# Crystals of space group P4/mmm: calculated minimum optical phonon frequency, elastic constant C11, transverse speed of sound and elastic constant C13

The following table reports calculated minimum optical phonon frequency, elastic constant C11, transverse speed of sound and elastic constant C13 for 10 crystals of space group P4/mmm, obtained with PET-MAD-S 1.6 in UPET.

```json
[
  {"crystal": "ZrNbC2", "min. optical phonon at Γ (cm⁻¹)": 193, "C11 (GPa)": 466.05, "transverse speed of sound (km/s)": 4.9, "C13 (GPa)": 96.2},
  {"crystal": "Ti2RuMo", "min. optical phonon at Γ (cm⁻¹)": 144, "C11 (GPa)": 298.78, "transverse speed of sound (km/s)": 2.9, "C13 (GPa)": 94.2},
  {"crystal": "Ti4Al5Ag", "min. optical phonon at Γ (cm⁻¹)": 62, "C11 (GPa)": 202.75, "transverse speed of sound (km/s)": 3.6, "C13 (GPa)": 83.1},
  {"crystal": "Cs2IBr", "min. optical phonon at Γ (cm⁻¹)": 40, "C11 (GPa)": 27.28, "transverse speed of sound (km/s)": 1.4, "C13 (GPa)": 5.5},
  {"crystal": "NaLiBr2", "min. optical phonon at Γ (cm⁻¹)": 22, "C11 (GPa)": 42.94, "transverse speed of sound (km/s)": 2.1, "C13 (GPa)": 12.2},
  {"crystal": "LuIn2Si", "min. optical phonon at Γ (cm⁻¹)": -77, "C11 (GPa)": 116.21, "transverse speed of sound (km/s)": 1.9, "C13 (GPa)": 45.7},
  {"crystal": "Hg3PtTeSe3", "min. optical phonon at Γ (cm⁻¹)": -85, "C11 (GPa)": 106.05, "transverse speed of sound (km/s)": 1.4, "C13 (GPa)": 44.8},
  {"crystal": "NaInICl", "min. optical phonon at Γ (cm⁻¹)": -102, "C11 (GPa)": 23.97, "transverse speed of sound (km/s)": 1.4, "C13 (GPa)": 9.6},
  {"crystal": "NaCuICl", "min. optical phonon at Γ (cm⁻¹)": -108, "C11 (GPa)": 85.68, "transverse speed of sound (km/s)": 1.9, "C13 (GPa)": 16.0},
  {"crystal": "CuGePF", "min. optical phonon at Γ (cm⁻¹)": -200, "C11 (GPa)": 126.37, "transverse speed of sound (km/s)": 2.9, "C13 (GPa)": 58.5}
]
```

The elastic constant C13 and the elastic constant C11 are positively correlated: where the elastic constant C13 is higher, the elastic constant C11 is usually higher too. For NaInICl and Cs2IBr the trend is reversed: NaInICl has the higher elastic constant C13 of the two (9.6 GPa against 5.5 GPa), while its elastic constant C11 is lower (23.97 GPa against 27.28 GPa).

The phonon frequencies listed in the table follow the usual convention, in which an imaginary frequency is reported as a negative number. Any such value implies that the structure is unstable in this form.